For each of 10 crystals of space group I-42m that contain nitrogen, the lattice parameter a, band gap, density and formation energy were calculated with PBEsol using VASP 6.6.1 and are given in the table below. Calculations of this kind say nothing about whether each crystal can be made, and some of these crystals exist only on paper.

| crystal | a (Å) | band gap (eV) | density (g/cm³) | formation energy (eV/atom) |
|---|---|---|---|---|
| Al4CSN2 | 4.693 | 0.760 | 3.0 | −0.9100 |
| Al4SeCN2 | 4.788 | 0.336 | 3.6 | −0.7669 |
| Al2GaPN4 | 4.761 | 0.000 | 4.0 | −0.6500 |
| Al4Ga4Sb6PN | 5.856 | 0.000 | 4.8 | −0.0351 |
| Al2GaInN4 | 4.568 | 1.888 | 5.2 | −0.8789 |
| Ga4SbPN2 | 5.125 | 0.000 | 5.6 | −0.0353 |
| ZnGa2GeN4 | 4.519 | 1.658 | 6.1 | −0.4795 |
| AlGaIn10N12 | 4.886 | 0.000 | 6.7 | −0.1635 |
| HfZnGa2N4 | 4.561 | 2.186 | 7.4 | −0.7728 |
| BaSrTa2N2O4 | 5.708 | 0.393 | 8.4 | −2.4381 |

Most crystals with a higher formation energy show a smaller band gap. Compare HfZnGa2N4 and BaSrTa2N2O4. The formation energy is −0.7728 eV/atom for HfZnGa2N4 and −2.4381 eV/atom for BaSrTa2N2O4, and the band gap is 2.186 eV for HfZnGa2N4 and 0.393 eV for BaSrTa2N2O4. The crystal with the higher formation energy thus has the larger band gap, against the tendency. The 7 crystals that contain gallium have a mean formation energy of −0.4307 eV/atom. The others average −1.3717 eV/atom. The formation energy of Al4SeCN2, −0.7669 eV/atom, is close to that of HfZnGa2N4, −0.7728 eV/atom. Their band gaps differ clearly: 0.336 eV against 2.186 eV. The formation energy ranges from −2.4381 eV/atom for BaSrTa2N2O4 to −0.0351 eV/atom for Al4Ga4Sb6PN.